**Band gaps for a set of crystals that contain caesium**

The table below lists the calculated band gaps of 8 crystals that contain caesium, obtained with PBEsol in VASP. Unlike the other columns, the mean atomic mass comes from the chemical formula, not from the calculations.

```
crystal             mean atomic mass (u)  band gap (eV)
CsGeBrCl2 (P4/mmm)                    71            0.3
CsInCl4 (R-3m)                        65            1.3
Cs3AgS (P6_3/mmc)                    108            1.7
Cs2SiSe3 (C2/m)                       88            2.1
CsSbO2 (C2/c)                         72            2.4
CsNaICl (P4/mmm)                      80            3.4
CsKBr2 (P4/mmm)                       83            4.1
CsPH2O4 (P2_1/m)                      29            5.3
```

Reading down the column, CsPH2O4 has the largest band gap, 5.3 eV, and CsGeBrCl2 the smallest, 0.3 eV. For this set, knowing mean atomic mass tells us little about band gap.

With PBEsol, calculated band gaps usually come out smaller than the measured values.